In the following table you will find 8 hydrogen interstitials together with their maximum shift of a host atom and maximum gap near the Fermi level. All of these numbers were calculated with PBEsol in Quantum ESPRESSO.

| crystal | crystal structure | defect | max. shift of a host atom (Å) | max. gap near the Fermi level (eV) |
|---|---|---|---|---|
| CsF | rock salt | H interstitial, cell of 33 atoms | 1.0 | 5.15 |
| CdTe | wurtzite | H interstitial, cell of 37 atoms | 0.6 | 0.62 |
| SiGeO4 | Pc | H interstitial, cell of 25 atoms | 0.6 | 2.51 |
| AlGaIn2O6 | P-6m2 | H interstitial, cell of 31 atoms | 0.4 | 1.63 |
| MgZnO2 | P-4m2 | H interstitial, cell of 33 atoms | 0.3 | 1.80 |
| BaSrTi2O6 | I4mm | H interstitial, cell of 31 atoms | 0.3 | 1.99 |
| PbTiO3 | P4mm | H interstitial, cell of 31 atoms | 0.2 | 1.90 |
| BaTiO3 | Amm2 | H interstitial, cell of 31 atoms | 0.2 | 1.93 |

Of all the crystals here, the H interstitial in CsF has the largest maximum gap near the Fermi level (5.15 eV), while the H interstitial in CdTe has the smallest (0.62 eV). If I sort the crystals by maximum shift of a host atom, the maximum gaps near the Fermi level show no clear pattern along the list.